This page collects the calculated entropy at 298 K and mean nearest-neighbour distance of 9 crystals that contain tin, obtained with PBEsol in VASP.

\begin{tabular}{lrr}
\hline
crystal & entropy at 298 K (J/(K·mol of atoms)) & mean nearest-neighbour distance (Å) \\
\hline
Cs2HgSnTe4 (I-42m) & 53.3 & 3.04 \\
Ge2SnPb (P-4m2) & 42.3 & 2.68 \\
Si3Sn5 (P-43m) & 34.5 & 2.64 \\
Nb6SnSb (Pm-3) & 33.2 & 2.68 \\
Zr3HfNi4Sn4 (P-43m) & 31.5 & 2.62 \\
TiNiSn (half-Heusler) & 28.7 & 2.54 \\
BeSnP2 (I-42d) & 23.1 & 2.26 \\
W3SnO8 (Immm) & 18.7 & 2.00 \\
GeSnO4 (I4\_1/a) & 17.7 & 1.84 \\
\hline
\end{tabular}

Crystals with a larger mean nearest-neighbour distance mostly have a higher entropy at 298 K as well. Nb6SnSb and Si3Sn5 are an exception. With 2.68 Å against 2.64 Å, Nb6SnSb has the larger mean nearest-neighbour distance, yet its entropy at 298 K of 33.2 J/(K·mol of atoms) is lower than the 34.5 J/(K·mol of atoms) of Si3Sn5. The highest entropy at 298 K belongs to Cs2HgSnTe4 at 53.3 J/(K·mol of atoms), the lowest entropy at 298 K to GeSnO4 at 17.7 J/(K·mol of atoms).